# Table of band gaps for crystals of space group P-4m2 that contain germanium

Calculations with r2SCAN in GPAW 26.7.0 give the band gaps of the 11 crystals of space group P-4m2 that contain germanium shown in the table. All structures are those obtained by prior relaxation with PBEsol. The mean atomic mass is not a calculated result but follows from the chemical formula.

\begin{tabular}{lrr}
\hline
crystal & mean atomic mass (u) & band gap (eV) \\
\hline
Li4Ti2SiGeO10 & 21.34 & 3.991 \\
TiGeO4 & 30.75 & 2.556 \\
ZrGeO4 & 37.98 & 1.531 \\
GeSnO4 & 42.56 & 1.322 \\
Si5Ge3 & 44.79 & 0.686 \\
Zr2SiGeS2 & 57.88 & 0.000 \\
SiGe3 & 61.49 & 0.638 \\
Zn2Co2Ru2SiGe & 68.94 & 0.000 \\
SiGe2Sn & 73.01 & 0.300 \\
Hf2SiGeS2 & 86.97 & 0.000 \\
NiPd2IrGe2 & 101.50 & 0.000 \\
\hline
\end{tabular}

A higher mean atomic mass tends to go with a smaller band gap. SiGe2Sn departs from this: its mean atomic mass is higher than that of Zr2SiGeS2 (73.01 u against 57.88 u), yet its band gap is larger (0.300 eV against 0.000 eV). The 4 crystals that contain oxygen have a mean band gap of 2.350 eV, the others one of 0.232 eV.

Calculations of this kind do not show whether all of these crystals can be made, and some exist only on paper.